PW91 calculations in GPAW supply the minimum optical phonon frequency and volume per atom for the 8 crystals with the half-Heusler structure of this table.

| crystal | min. optical phonon at Γ (cm⁻¹) | volume per atom (Å³) |
|---|---|---|
| LiZnN | 320 | 9.971 |
| TiNiSn | 216 | 17.462 |
| NiPdSi | 202 | 14.223 |
| ZrNiSn | 190 | 19.283 |
| PdPtSi | 167 | 15.784 |
| HfNiSn | 165 | 19.051 |
| LuPtSb | 129 | 23.311 |
| YPtSb | 122 | 24.079 |

The minimum optical phonon frequency mostly falls as the volume per atom rises across the table. One exception is TiNiSn. It has a larger volume per atom than NiPdSi, 17.462 Å³ against 14.223 Å³, but a higher minimum optical phonon frequency, 216 cm⁻¹ against 202 cm⁻¹.

For the 3 crystals that contain platinum, the mean volume per atom comes to 21.058 Å³. For the others it comes to 15.998 Å³. The volume per atom ranges from 9.971 Å³ for LiZnN to 24.079 Å³ for YPtSb.